The table lists 10 crystals that contain aluminium with their minimum optical phonon frequency and shear modulus. All values were calculated with MACE-MPA-0 in MACE.

| crystal | structure | min. optical phonon at Γ (cm⁻¹) | shear modulus (GPa) |
|---|---|---|---|
| Al4Ga3As7 | R3m | 35.7 | 35 |
| Al2FeCo4Mo | R-3m | 116.1 | 61 |
| TaAl5Rh4 | P4/mmm | 67.0 | 96 |
| EuAlPtGe2 | Imm2 | 65.8 | 39 |
| Y2ScAlO6 | R-3 | 114.7 | 75 |
| Al2Pt9Ge | P4/mmm | 48.6 | 73 |
| Sc3AlN4 | R-3m | 150.7 | 149 |
| AlCoNO | Pmc2_1 | 75.2 | 43 |
| Y2Sc2AlInP6 | P2/m | 64.5 | 35 |
| AlNiWMo | F-43m | 57.4 | 39 |

On the whole, the shear modulus is higher where the minimum optical phonon frequency is higher. This is a tendency, not a law. Not every pair follows this. Al2FeCo4Mo has a minimum optical phonon frequency of 116.1 cm⁻¹, and TaAl5Rh4 one of 67.0 cm⁻¹. The shear modulus of Al2FeCo4Mo is lower, however, at 61 GPa compared with 96 GPa. The 3 crystals that contain scandium have a mean minimum optical phonon frequency of 110.0 cm⁻¹. For the others, the mean is 66.5 cm⁻¹. The minimum optical phonon frequency spans a range from 35.7 cm⁻¹ for Al4Ga3As7 to 150.7 cm⁻¹ for Sc3AlN4. Compare TaAl5Rh4 and EuAlPtGe2. Their minimum optical phonon frequency is nearly the same, 67.0 cm⁻¹ and 65.8 cm⁻¹. Their shear modulus, however, differs clearly: 96 GPa and 39 GPa.